The table gives shear modulus, density and transverse speed of sound of 10 crystals of three elements. These are calculated values, obtained with MACE-MPA-0+D3(BJ) in MACE.

| crystal | structure | shear modulus (GPa) | density (g/cm³) | transverse speed of sound (km/s) |
|---|---|---|---|---|
| Cs2TeI6 | Fm-3m | 6.0 | 4.703 | 1.132 |
| Sb4Te3S3 | P2_1/m | 6.7 | 5.574 | 1.095 |
| Na2GeS3 | Cmc2_1 | 11.5 | 2.436 | 2.170 |
| ScBi3O6 | R3 | 25.1 | 8.367 | 1.734 |
| Al6Sb5P | Cm | 27.2 | 4.090 | 2.579 |
| Al4GaAs5 | I-4 | 35.5 | 4.022 | 2.971 |
| La2SeO6 | C2/c | 40.2 | 5.827 | 2.628 |
| ZrPdSn | half-Heusler | 47.7 | 8.319 | 2.395 |
| Mg4Zn3O7 | R3m | 90.2 | 5.006 | 4.245 |
| TaNbP2 | Imm2 | 134.5 | 9.267 | 3.809 |

Sorting by shear modulus roughly sorts by transverse speed of sound too. A higher shear modulus mostly means a higher transverse speed of sound. ZrPdSn and Al4GaAs5 go against this. ZrPdSn has the higher shear modulus (47.7 GPa against 35.5 GPa), yet its transverse speed of sound is lower: 2.395 km/s against 2.971 km/s. Mg4Zn3O7 has the highest transverse speed of sound in the table, at 4.245 km/s. Sb4Te3S3 has the lowest, at 1.095 km/s.